On the maximum atomic spin moments of crystals of space group Immm

This table holds calculated maximum atomic spin moments for 8 crystals of space group Immm, obtained with PBEsol in SIESTA. The mean atomic mass came from the formula, not from the calculations.

```
crystal,mean atomic mass (u),max. spin moment of an atom (μB)
Ti2CrN3,32,2.121
Sr3Fe2O5,45,2.435
NbVRu2O8,39,0.384
Mn2CrSe3,66,4.212
K5NaMnCl8,37,4.510
CoCuAg2Sn2,96,0.903
TiRu2GeO8,38,0.001
Ca2CoO3,31,1.163
```

The smallest maximum atomic spin moment in the table belonged to TiRu2GeO8 (0.001 μB), the largest to K5NaMnCl8 (4.510 μB). The maximum atomic spin moment and the mean atomic mass did not appear to be related in any clear way here. Taken as a group, the 4 crystals that contain oxygen averaged 0.996 μB in maximum atomic spin moment, the remaining ones 2.936 μB.

These results did not establish that all the crystals can be made, and some of them exist only on paper.